Band gaps of crystals that contain calcium

Calculations with TASK in GPAW gave the band gaps listed here for 19 crystals that contain calcium. All calculations use crystal structures relaxed previously with r2SCAN. The column of mean atomic mass is derived from the formula alone and involves no calculation.

| crystal | band gap (eV) | mean atomic mass (u) |
|---|---|---|
| Ca2H3NO6 (P-62m) | 3.88 | 16 |
| Ca2ZnN2 (I4/mmm) | 1.53 | 35 |
| Ca3P4 (Fdd2) | 1.43 | 35 |
| CaCl2 (rutile) | 7.27 | 37 |
| CaCl2 (Pbcn) | 7.51 | 37 |
| CaCl2 (Pnnm) | 7.37 | 37 |
| CaCl2 (fluorite) | 6.78 | 37 |
| Ca2MgWO6 (Fm-3m) | 3.74 | 38 |
| Ca3PbF8 (Pm-3m) | 7.29 | 40 |
| CaCo2S4 (spinel) | 1.42 | 41 |
| SrCaSn2O6 (Imm2) | 3.57 | 46 |
| SrCaSn2O6 (Fm-3m) | 3.23 | 46 |
| Ca2SeS (P-4m2) | 5.17 | 48 |
| CaHgF4 (P4/mmm) | 4.28 | 53 |
| CaMgSe2 (C2/m) | 4.26 | 56 |
| SrCaHf2O6 (Imm2) | 5.58 | 58 |
| CaSe (P6_3/mmc) | 3.92 | 60 |
| CaHfN2 (R-3m) | 1.43 | 62 |
| Ca2AgSb (Heusler) | 0.24 | 77 |

Here the band gap shows no consistent relation to the mean atomic mass. Of the crystals, 4 contain chlorine. Their mean band gap is 7.23 eV, compared with 3.40 eV for the remainder.

Some of these crystals exist only on paper. Calculations like these do not show whether they can be made.